Here are 12 crystals that contain niobium with their mean nearest-neighbour distance and density. The values come from PBEsol calculations run in Quantum ESPRESSO 7.5. No calculation is behind the mean atomic mass. It is read off the formula.

| crystal | mean nearest-neighbour distance (Å) | mean atomic mass (u) | density (g/cm³) |
|---|---|---|---|
| TiNbAlC (P-6m2) | 2.30 | 44.94 | 5.372 |
| Nb2O5 (P2/m) | 1.93 | 37.97 | 4.592 |
| NbC (P6_3/mmc) | 2.13 | 52.46 | 6.741 |
| Nb2O5 (Pmm2) | 1.92 | 37.97 | 5.115 |
| NbInO4 (I-4m2) | 2.00 | 45.29 | 5.433 |
| TiTa2Nb2MoN6 (P-6) | 2.06 | 64.63 | 9.856 |
| NbP (zinc blende) | 2.39 | 61.94 | 4.878 |
| HfNbS4 (P-4m2) | 2.49 | 66.61 | 5.897 |
| HfNbCr2Mo4 (P4/mmm) | 2.68 | 94.90 | 10.508 |
| Mg2ScNbO6 (Pmm2) | 1.91 | 28.25 | 3.477 |
| Ti2Nb3N5 (I4/mmm) | 2.13 | 44.45 | 7.337 |
| HfNb4N5 (Immm) | 2.18 | 62.01 | 9.629 |

The largest mean nearest-neighbour distance belongs to HfNbCr2Mo4 (2.68 Å), the smallest to Mg2ScNbO6 (1.91 Å). Crystals with a higher mean atomic mass mostly have a larger mean nearest-neighbour distance as well, though not in every case. TiTa2Nb2MoN6 and TiNbAlC go against this. TiTa2Nb2MoN6 has the higher mean atomic mass of the two (64.63 u against 44.94 u), yet its mean nearest-neighbour distance is smaller: 2.06 Å against 2.30 Å.